Given: the maximum atomic spin moments of 10 crystals that contain sodium, as calculated with r2SCAN in VASP. The structures had been relaxed beforehand with a different method, PBE+U. The mean atomic mass follows directly from the formula and is not a calculated value.

| crystal | max. spin moment of an atom (μB) | mean atomic mass (u) |
|---|---|---|
| Na2VO3F (Pnma) | 0.00 | 23.4 |
| Na6CoO4 (P4_2/nmc) | 2.62 | 23.7 |
| Na2CoSe2O8 (C2/c) | 2.72 | 30.1 |
| NaCrGa4O8 (Pmna) | 2.88 | 34.4 |
| Na7Cr5O12 (C2/m) | 2.92 | 25.5 |
| Na2MgMnF7 (Imma) | 3.73 | 23.5 |
| NaFeRhF6 (P4_2nm) | 3.74 | 32.9 |
| NaFeP2O7 (P2_1) | 4.23 | 23.0 |
| Na3Li2FeF8 (R-3m) | 4.29 | 20.8 |
| Na3Mn2SbO6 (C2/m) | 4.52 | 33.1 |

No clear link between mean atomic mass and maximum atomic spin moment appears in these data. Na3Mn2SbO6 has the largest maximum atomic spin moment in the table, 4.52 μB. Na2VO3F has the smallest maximum atomic spin moment, 0.00 μB. Compare Na2VO3F (mean atomic mass 23.4 u, maximum atomic spin moment 0.00 μB) with Na6CoO4 (mean atomic mass 23.7 u, maximum atomic spin moment 2.62 μB): close in mean atomic mass, clearly apart in maximum atomic spin moment.

Whether all these crystals can be made is not shown by such calculations, and some of them exist only on paper.